The surface energy and mean nearest-neighbour distance below were calculated for 9 films that contain chlorine with MACE-MPA-0+D3(BJ), using MACE.

| crystal | crystal structure | film | surface energy (J/m²) | mean nearest-neighbour distance (Å) |
|---|---|---|---|---|
| CsTlICl(110) | P4mm | 13.7 Å | 0.2 | 3.182 |
| KCl(001) | rock salt | 12.5 Å | 0.2 | 3.139 |
| K2BrCl(11-20) | R-3m | 9.0 Å | 0.4 | 3.121 |
| CaCl2(010) | Pnnm | 16.0 Å | 0.4 | 2.701 |
| CsNiCl3(11-20) | P6_3/mmc | 14.2 Å | 0.3 | 2.607 |
| CdBiS2Cl(001) | Pnma | 18.8 Å | 0.6 | 2.602 |
| Cd2PCl(11-20) | P3m1 | 8.6 Å | 0.3 | 2.531 |
| Bi4PClO4(010) | C2/m | 5.7 Å | 0.7 | 2.327 |
| Zn2NCl(010) | Pna2_1 | 3.6 Å | 1.1 | 1.976 |

At 3.182 Å, the mean nearest-neighbour distance of CsTlICl(110) is the largest in the table. At 1.976 Å, that of Zn2NCl(010) is the smallest. Mean nearest-neighbour distance and surface energy mostly run opposite: a larger mean nearest-neighbour distance usually comes with a lower surface energy. One exception is K2BrCl(11-20) compared with CsNiCl3(11-20): a larger mean nearest-neighbour distance (3.121 Å against 2.607 Å), but a higher surface energy (0.4 J/m² against 0.3 J/m²).